**Maximum gap near the Fermi level and maximum atomic spin moment of nitrogen-doped crystals that contain oxygen**

11 nitrogen-doped crystals that contain oxygen listed. Their maximum gap near the Fermi level and maximum atomic spin moment were calculated with PBEsol, run in SIESTA 5.4.2. Relaxation was done separately, with r2SCAN.

| crystal | crystal structure | defect | max. gap near the Fermi level (eV) | max. spin moment of an atom (μB) |
|---|---|---|---|---|
| Nb4Ag2O11 | R3c | N-doped, cell of 34 atoms | 1.737 | 0.389 |
| LuScAl2O6 | P-3m1 | N-doped, cell of 30 atoms | 3.309 | 0.596 |
| ScZnGaO4 | R3m | N-doped, cell of 28 atoms | 1.877 | 0.601 |
| MgZn2O3 | P3m1 | N-doped, cell of 24 atoms | 1.077 | 0.607 |
| BaWO4 | I4_1/a | N-doped, cell of 24 atoms | 3.193 | 0.658 |
| Ba3SrMo4O16 | P1 | N-doped, cell of 48 atoms | 2.612 | 0.663 |
| SiO2 | P3_221 | N-doped, cell of 27 atoms | 4.195 | 0.705 |
| GeO2 | rutile | N-doped, cell of 24 atoms | 0.644 | 0.709 |
| In2Ge2O7 | C2/m | N-doped, cell of 33 atoms | 1.098 | 0.728 |
| Li3ClO | Pm-3m | N-doped, cell of 40 atoms | 3.824 | 0.750 |
| MgGeSnO5 | Amm2 | N-doped, cell of 48 atoms | 1.109 | 0.786 |

Maximum atomic spin moment shows no clear dependence on maximum gap near the Fermi level in these rows. Largest value of maximum atomic spin moment is for N-doped MgGeSnO5 (0.786 μB). Smallest is for N-doped Nb4Ag2O11 (0.389 μB). 3 crystals contain germanium. Their mean maximum atomic spin moment is 0.741 μB. The others average 0.621 μB.